Volume per atom, formation energy and density for crystals with the rock-salt structure

The table lists volume per atom, formation energy and density for 16 crystals with the rock-salt structure, calculated with SevenNet-0 in SevenNet. The mean atomic mass is not a calculated result. It follows from the formula.

```
crystal,volume per atom (Å³),formation energy (eV/atom),density (g/cm³),mean atomic mass (u)
CaO,14.2,-2.988,3.288,28.04
LiF,8.5,-2.915,2.522,12.97
YO,14.4,-2.821,6.066,52.45
SrO,17.7,-2.761,4.871,51.81
BaSe,36.8,-2.108,4.876,108.15
TiN,9.6,-1.796,5.342,30.94
YSb,30.1,-1.175,5.819,105.33
VN,8.8,-1.005,6.141,32.47
TiC,10.2,-0.927,4.881,29.94
PbS,27.1,-0.544,7.319,119.63
VC,9.0,-0.479,5.830,31.48
PtSi,15.9,-0.404,11.661,111.58
GeTe,27.1,-0.114,6.132,100.11
NiH,6.4,-0.080,7.776,29.85
SnSb,29.8,-0.010,6.689,120.23
GaSb,24.3,0.015,6.536,95.74
```

Where the mean atomic mass is higher, the volume per atom is usually larger too. VN does not fit this trend. Its mean atomic mass is higher than that of CaO (32.47 u against 28.04 u), yet its volume per atom is smaller (8.8 Å³ against 14.2 Å³). PtSi and GeTe likewise go against the tendency. The mean atomic mass of PtSi is higher (111.58 u against 100.11 u), and still its volume per atom is smaller (15.9 Å³ against 27.1 Å³).